Change in volume per atom and density of states near the Fermi level for point defects in crystals that contain oxygen

We calculated change in volume per atom and density of states near the Fermi level for 6 point defects in crystals that contain oxygen. The method was LDA. The program was CP2K 2026.2. The results are listed below.

| crystal | crystal structure | defect | change in volume (%) | DOS within 0.4 eV of the Fermi level (states/eV per atom) |
|---|---|---|---|---|
| Ti2O | CdI2 type | S-doped, cell of 27 atoms | 3.732 | 0.48 |
| CdSn5O6 | Pmm2 | 16.7% N | 1.861 | 0.16 |
| ZnCuO2 | P3m1 | 25% Ga | 0.702 | 0.56 |
| SnO | P4/nmm | 6.25% N, +1.2% biaxial strain in the (001) plane | 0.194 | 0.11 |
| CuSn3O4 | P4mm | 16.7% Al | 0.158 | 0.10 |
| PbO2 | Pnma | Ga-doped, cell of 24 atoms | −1.872 | 0.58 |

The density of states near the Fermi level does not follow the change in volume per atom in any clear way here. The change in volume per atom ranges from −1.872 % for Ga-doped PbO2 to 3.732 % for S-doped Ti2O.